Calculations with PBE, carried out in GPAW 26.7.0, provide the minimum direct gap and ionisation energy of the 17 films with (11-20) faces listed below. All crystal structures had been relaxed with PBEsol before the present calculations were made.

| crystal | crystal structure | film | minimum direct gap (eV) | ionisation energy (eV) |
|---|---|---|---|---|
| Ga2AsN(11-20) | R3m | 3.6 Å | 2.239 | 5.3 |
| MgZnO2(11-20) | P3m1 | 8.2 Å | 2.174 | 5.7 |
| BeGeAs2(11-20) | P3m1 | 7.6 Å | 1.033 | 5.1 |
| Ga2AsP(11-20) | P3m1 | 9.8 Å | 1.572 | 5.2 |
| InAlN2(11-20) | P3m1 | 9.9 Å | 1.063 | 5.3 |
| HfSiC2(11-20) | R3m | 8.2 Å | 0.840 | 3.8 |
| MgTiIn2N4(11-20) | P-6m2 | 8.8 Å | 0.453 | 4.4 |
| GaInAs2(11-20) | P3m1 | 8.3 Å | 1.270 | 5.1 |
| GaAlN2(11-20) | R3m | 9.4 Å | 2.221 | 5.7 |
| GaP(11-20) | wurtzite | 5.7 Å | 1.507 | 5.6 |
| MgSnO3(11-20) | R-3 | 5.3 Å | 2.069 | 6.9 |
| Al2BiAs(11-20) | P3m1 | 6.4 Å | 0.582 | 4.5 |
| CdS(11-20) | wurtzite | 10.3 Å | 1.788 | 6.0 |
| ZnS(11-20) | wurtzite | 7.6 Å | 2.819 | 6.2 |
| Al3SbAs2(11-20) | P3m1 | 4.1 Å | 1.885 | 5.4 |
| HgCdTe2(11-20) | P3m1 | 4.6 Å | 2.135 | 5.2 |
| Ge2TeS(11-20) | R3m | 10.0 Å | 0.648 | 4.7 |

The largest minimum direct gap in the table belongs to ZnS(11-20) (2.819 eV). The smallest belongs to MgTiIn2N4(11-20) (0.453 eV). A tendency is apparent: where the minimum direct gap is larger, the ionisation energy is usually higher as well. This does not hold for Ga2AsN(11-20) and CdS(11-20). The minimum direct gap is 2.239 eV for Ga2AsN(11-20) and 1.788 eV for CdS(11-20), whereas the ionisation energy is 5.3 eV for Ga2AsN(11-20) and 6.0 eV for CdS(11-20), so that the ionisation energy of Ga2AsN(11-20) is lower. A further exception concerns HgCdTe2(11-20) and GaP(11-20): HgCdTe2(11-20) has the larger minimum direct gap (2.135 eV against 1.507 eV), yet its ionisation energy (5.2 eV) is lower than that of GaP(11-20) (5.6 eV). For the 3 crystals in the table that contain indium, the mean minimum direct gap amounts to 0.929 eV. The remaining crystals average 1.679 eV.